This table gives calculated values of band gaps for 11 crystals of three elements. The calculations were done with HSE06 in VASP. The crystal structures used here had already been relaxed with PBEsol, which is a different method. The mean atomic mass is fixed by the formula alone, so it does not depend on the calculations.

| crystal | structure | mean atomic mass (u) | band gap (eV) |
|---|---|---|---|
| OsSbSe | P2_1/c | 130.3 | 1.848 |
| TaTeS | F-43m | 113.5 | 0.000 |
| Na3I2Br | P-6m2 | 67.1 | 4.272 |
| NaLaS2 | I4_1/amd | 56.5 | 3.271 |
| Hf3Si3N8 | R3 | 52.3 | 3.991 |
| Zr3HfO8 | C222 | 48.3 | 5.689 |
| Zr3SiO8 | R-3m | 35.8 | 4.224 |
| YAlO3 | cubic perovskite | 32.8 | 4.414 |
| LiBeAs | P4/nmm | 30.3 | 1.656 |
| LiGaC | half-Heusler | 29.6 | 1.667 |
| LiAlS2 | R3m | 24.5 | 2.654 |

Sorting the table by mean atomic mass does not put the band gap into any recognisable order.